### Results for crystals of space group P6_3/mmc that contain indium: volume per atom and density

Calculated with r2SCAN in VASP, the volume per atom and density of 16 crystals of space group P6_3/mmc that contain indium are collected in the table below. The mean atomic mass is not a calculated result but follows from the formula.

```
crystal   volume per atom (Å³)  mean atomic mass (u)  density (g/cm³)
Mg3In                   22.051                 46.93             3.53
LiInC                   15.194                 44.59             4.87
Sc2In                   23.105                 68.24             4.90
Mg2In2O5                12.952                 39.80             5.10
ScInO3                  13.007                 41.55             5.31
CaIn2                   27.109                 89.91             5.51
Ti3In                   18.005                 64.61             5.96
Zr2InB                  19.820                 77.02             6.45
InC                     16.261                 63.42             6.48
GaInO3                  11.583                 46.51             6.67
In                      26.332                114.82             7.24
In3Cu                   22.802                102.00             7.43
Nb4InC3                 13.504                 65.31             8.03
InBiSb                  29.645                148.52             8.32
InCo2                   14.414                 77.56             8.94
Ga2InAu2                20.216                129.64            10.65
```

Crystals with a higher mean atomic mass mostly have a higher density as well. One exception is Sc2In: its mean atomic mass is higher than that of GaInO3 (68.24 u against 46.51 u), yet its density is lower (4.90 g/cm³ against 6.67 g/cm³). Density is the mean atomic mass divided by the volume per atom. For Sc2In, a volume per atom of 23.105 Å³ against 11.583 Å³ for GaInO3 more than offsets its heavier atoms, which is why Sc2In is the less dense crystal. Mg3In and GaInO3 have nearly the same mean atomic mass (46.93 u and 46.51 u) but clearly different density, 3.53 g/cm³ against 6.67 g/cm³. The highest density in the table belongs to Ga2InAu2 (10.65 g/cm³), the lowest to Mg3In (3.53 g/cm³).